### Data on crystals of space group P3m1: effective electron mass, minimum direct gap and effective hole mass

The table below lists the effective electron mass, minimum direct gap and effective hole mass of 8 crystals of space group P3m1, calculated with PBE in GPAW with local orbitals. Geometries come from an earlier relaxation with PBEsol.

```
crystal,electron mass (mₑ),minimum direct gap (eV),hole mass (mₑ)
ZnCdTe2,0.081,0.84,0.206
ScAlIn2As4,0.083,0.60,0.208
Mg3Zn2CdTe6,0.118,1.21,0.345
Mg3Zn2CdSe6,0.129,1.31,0.444
MgZnSe2,0.137,1.69,0.385
Mg3Zn2CdS6,0.200,1.99,0.621
SiSnC2,0.328,2.12,0.472
AlGaBP3,0.401,1.16,0.278
```

In general, a larger minimum direct gap goes with a larger effective hole mass in this table, though not in every case. One case against the tendency: ZnCdTe2, with a larger minimum direct gap than ScAlIn2As4 (0.84 eV against 0.60 eV), has an effective hole mass of 0.206 mₑ, which is smaller than the 0.208 mₑ of ScAlIn2As4. Replacing one element by the next heavier member of its group lowers the minimum direct gap each time: Mg3Zn2CdS6 1.99 eV, Mg3Zn2CdSe6 1.31 eV, Mg3Zn2CdTe6 1.21 eV. Among these crystals, the largest minimum direct gap belongs to SiSnC2, at 2.12 eV, and the smallest to ScAlIn2As4, at 0.60 eV.